Crystals that contain oxygen: density, volume per atom and band gap

The following table gathers 9 crystals that contain oxygen. For each of them, the density, volume per atom and band gap were obtained by calculation with LDA in GPAW 26.7.0.

```
crystal,density (g/cm³),volume per atom (Å³),band gap (eV)
SiO2 (P4_12_12),2.417,13.8,5.54
Sr2ZrSnO6 (Fm-3m),6.039,13.2,4.48
MgGeO3 (P4mm),4.385,11.0,1.46
WPbO4 (I4_1/a),8.957,14.1,2.99
MgO (rock salt),3.711,9.0,5.03
Li2TaNbO6 (R3),6.260,10.2,3.69
Ba2TaFeO6 (P4/mmm),7.994,12.6,0.00
Na2SO4 (Fddd),2.836,11.9,5.25
Mg2ZrSnO6 (Fm-3m),4.664,12.6,0.99
```

On the whole, the density is lower where the band gap is larger. This is a tendency, not a strict law. Compare Sr2ZrSnO6 with MgGeO3. The band gap is 4.48 eV for Sr2ZrSnO6 and 1.46 eV for MgGeO3, so that of Sr2ZrSnO6 is larger. Even so, the density of Sr2ZrSnO6, 6.039 g/cm³, is higher than that of MgGeO3, 4.385 g/cm³. The same kind of exception appears when WPbO4 is set beside Mg2ZrSnO6. Here WPbO4 has the larger band gap (2.99 eV, compared with 0.99 eV), and yet its density is higher (8.957 g/cm³, compared with 4.664 g/cm³). The band gap spans a range from 0.00 eV for Ba2TaFeO6 up to 5.54 eV for SiO2.